Crystals with the fluorite structure: density, lattice parameter a and formation energy

The values in the following table, the density, lattice parameter a and formation energy of 8 crystals with the fluorite structure, were obtained from HSE06 calculations in VASP 6.6.1. The mean atomic mass in the table is not a result of the calculations but follows directly from the formula.

```
crystal  density (g/cm³)  a (Å)  mean atomic mass (u)  formation energy (eV/atom)
BaBr2              4.284   7.72                    99                       −2.52
CdBr2              5.387   6.95                    91                       −0.75
CaBr2              3.639   7.15                    67                       −2.19
CeO2               7.283   5.39                    57                       −3.75
SnO2               7.755   5.05                    50                       −1.43
ZrO2               6.271   5.07                    41                       −3.60
CoSi2              5.161   5.29                    38                       −0.33
SiO2               4.351   4.51                    20                       −1.59
```

The lattice parameter a ranges from 4.51 Å for SiO2 up to 7.72 Å for BaBr2. Crystals with a larger lattice parameter a tend to have a higher mean atomic mass as well.

One exception is CoSi2, which has a larger lattice parameter a than SnO2 (5.29 Å against 5.05 Å) but a lower mean atomic mass (38 u against 50 u). Averaged over the 3 crystals that contain bromine, the lattice parameter a comes to 7.27 Å. For the remaining crystals the mean is 5.06 Å.